# Minimum direct gaps of crystals that contain silver

The table below collects the minimum direct gaps for 14 crystals that contain silver, computed with G0W0@PBE in VASP 6.6.1. Just so it's clear where the structures come from, they had been relaxed with PBEsol beforehand, not with the method used for these values. The mean atomic mass column isn't a calculated result, since it simply follows from the formula.

| crystal | mean atomic mass (u) | minimum direct gap (eV) |
|---|---|---|
| KAlAgF5 (Pmmm) | 33.6 | 7.00 |
| Cs2AlAgF6 (Fm-3m) | 51.5 | 6.85 |
| Li2AgCl3 (Immm) | 38.0 | 5.61 |
| NaAgB2H8 (P3m1) | 13.4 | 5.54 |
| AgNO3 (R3m) | 34.0 | 4.44 |
| ScAgO2 (P6_3/mmc) | 46.2 | 4.07 |
| LiTa2AgO6 (R3) | 57.3 | 3.78 |
| CuAgB2H8 (P3m1) | 16.8 | 3.75 |
| AlGaAg2O4 (P-3m1) | 47.1 | 3.70 |
| NaTa2AgO6 (R3) | 58.9 | 3.53 |
| GaAgO2 (P6_3/mmc) | 52.4 | 3.16 |
| Ta2CuAgO6 (R32) | 62.9 | 1.52 |
| LiAgS (half-Heusler) | 49.0 | 1.15 |
| AgSbSe2 (P3m1) | 96.9 | 0.70 |

Of all the crystals here, KAlAgF5 gives the largest minimum direct gap, 7.00 eV, and AgSbSe2 the smallest minimum direct gap, 0.70 eV. There's a trend here: go to a larger minimum direct gap and the mean atomic mass tends to be lower.

One exception is Cs2AlAgF6 against CuAgB2H8: Cs2AlAgF6 has the larger minimum direct gap (6.85 eV against 3.75 eV), yet its mean atomic mass is higher, 51.5 u against 16.8 u. Here's one grouping: 3 crystals that contain aluminium, with a mean minimum direct gap of 5.85 eV, and the others, with a mean of 3.39 eV.